# Lead-doped crystals: calculated substitution energy, distance to the site's neighbours and change in volume per atom

The substitution energy, distance to the site's neighbours and change in volume per atom in this table belong to 13 lead-doped crystals and result from calculations with MACE-MPA-0 in MACE.

| crystal | crystal structure | defect | substitution energy (eV) | mean distance to neighbours (Å) | change in volume (%) |
|---|---|---|---|---|---|
| InAs | rock salt | Pb-doped, cell of 32 atoms | 0.225 | 2.9605 | 0.994 |
| CuAsS | Pnma | Pb-doped, cell of 48 atoms | 0.196 | 2.7408 | 1.058 |
| LiAlO2 | R-3m | Pb-doped, +1% biaxial strain in the (0001) plane, cell of 52 atoms | 8.967 | 2.1547 | 1.059 |
| LiMg2 | P-3m1 | Pb-doped, cell of 24 atoms | -0.176 | 3.2121 | 1.221 |
| MgCu2Sn | P6_3/mmc | Pb-doped, cell of 24 atoms | 0.731 | 3.0330 | 1.371 |
| Ti2AlN | P6_3/mmc | Pb-doped, cell of 32 atoms | 0.936 | 2.9518 | 1.685 |
| MoP | WC type | Pb-doped, cell of 36 atoms | 4.849 | 2.6361 | 2.126 |
| GaAlP2 | P3m1 | Pb-doped, cell of 36 atoms | 2.393 | 2.6860 | 2.325 |
| GaP | zinc blende | Pb-doped, cell of 32 atoms | 2.011 | 2.6618 | 2.384 |
| ScGaIn2O6 | R3 | Pb-doped, cell of 40 atoms | 2.877 | 2.2339 | 3.022 |
| Al2GaCo3 | P4/mmm | Pb-doped, cell of 24 atoms | 2.945 | 2.5905 | 3.589 |
| Zn2AlCuSe4 | I-42m | Pb-doped, cell of 32 atoms | 2.122 | 2.8237 | 3.799 |
| AlGa2N3 | Cmc2_1 | Pb-doped, cell of 24 atoms | 5.720 | 2.1808 | 5.017 |

Of all entries, Pb-doped LiAlO2 shows the highest substitution energy (8.967 eV) and Pb-doped LiMg2 the lowest (-0.176 eV). The distance to the site's neighbours and the substitution energy mostly move in opposite directions: where the distance to the site's neighbours is larger, the substitution energy is usually lower. Pb-doped MgCu2Sn and Pb-doped CuAsS go against the tendency. The distance to the site's neighbours of Pb-doped MgCu2Sn is larger (3.0330 Å, compared with 2.7408 Å), and still its substitution energy is higher: 0.731 eV compared with 0.196 eV. Pb-doped MoP and Pb-doped ScGaIn2O6 also break the trend: Pb-doped MoP has the larger distance to the site's neighbours (2.6361 Å against 2.2339 Å), yet its substitution energy is higher (4.849 eV against 2.877 eV). Averaged over the 6 crystals that contain aluminium, the substitution energy comes to 3.847 eV. The other crystals give a mean of 1.530 eV. We treat the defects as neutral and take the pure elements as the source and sink for added or removed atoms.